The table below lists the net spin moment per atom and density of states near the Fermi level of 12 crystals that contain oxygen, all of which I calculated with PBE in Quantum ESPRESSO. Before these calculations I relaxed the crystal structures with a different method, PBEsol.

```
crystal           structure  net moment per atom (μB)  DOS within 0.2 eV of the Fermi level (states/eV per atom)
La2NiSnO6            P4/mmm                     0.070                                                       0.15
BiFeO3                 P4mm                     0.983                                                       0.17
La2MnAlO6            P4/mmm                     0.334                                                       0.21
TaRuPb2O6              Pmm2                     0.098                                                       0.27
Li2FeO2               P-3m1                     0.800                                                       0.34
TaVO4                 I-4m2                     0.322                                                       0.46
LaFeO3                 Imma                     0.611                                                       0.50
ZrTi2PbO6             I-42m                     0.141                                                       0.54
RuPbSeO3               Amm2                     0.208                                                       0.57
LaCoO3                 Imma                     0.222                                                       0.75
LaCoO3     cubic perovskite                     0.271                                                       0.78
Fe2O3                  R-3c                     0.400                                                       0.78
```

No crystal here exceeds the net spin moment per atom of BiFeO3, which is 0.983 μB, and none falls below that of La2NiSnO6, which is 0.070 μB. Sorting the crystals by net spin moment per atom brings no clear order into their density of states near the Fermi level. Taking only the 4 crystals that contain iron, I get a mean net spin moment per atom of 0.699 μB. For the rest the mean is 0.208 μB.